Listed: lattice parameter a and elastic constant C11 of 8 crystals with the half-Heusler structure. All values were calculated with PBE in GPAW 26.7.0.

```
crystal   a (Å)  C11 (GPa)
LiZnN    4.9353     268.80
NiMoSi   5.6049     230.94
NbNiSi   5.6684     264.64
PtMoSi   5.9228     188.65
GaAuSi   6.1193      81.44
LiMgCd   6.5010      27.08
LuAuSn   6.6582     129.23
InAgSn   6.8629      43.26
```

The elastic constant C11 and the lattice parameter a tend to move in opposite directions. NbNiSi and NiMoSi run against this. NbNiSi has the higher elastic constant C11 (264.64 GPa against 230.94 GPa), but its lattice parameter a, 5.6684 Å, is larger than the 5.6049 Å of NiMoSi. Elastic constant C11: maximum for LiZnN (268.80 GPa), minimum for LiMgCd (27.08 GPa).